**Crystals of space group R-3m: band gap, volume per atom and density**

For 12 crystals of space group R-3m, the table gives the band gap, volume per atom and density as PBE+D3(BJ) calculations in CP2K 2026.2 yield them. The formula alone determines the mean atomic mass, so this column is not a calculated result.

```
crystal	band gap (eV)	volume per atom (Å³)	density (g/cm³)	mean atomic mass (u)
BiSb3Te6	0.00	32.4	6.87	133.99
Sn4As3	0.00	25.3	6.56	99.94
Cd6As3P	0.00	25.3	6.11	93.02
InAgS2	0.00	19.6	6.06	71.70
Sn6As3P	0.00	30.1	5.34	96.80
LiSbO2	0.62	12.7	5.25	40.17
InP	0.55	25.9	4.67	72.90
GaP	0.80	20.4	4.10	50.35
K2Sn2O3	1.07	21.6	3.99	51.94
RbLaS2	2.44	30.1	3.97	72.12
BP	0.83	11.5	3.02	20.89
AlP	0.68	20.8	2.31	28.98
```

The table shows a tendency for the density to decrease as the band gap increases. One exception involves K2Sn2O3 and AlP. Although K2Sn2O3 has the larger band gap, with 1.07 eV against 0.68 eV, its density of 3.99 g/cm³ is higher than that of AlP, 2.31 g/cm³.

Measured band gaps are usually larger than those that PBE+D3(BJ) gives.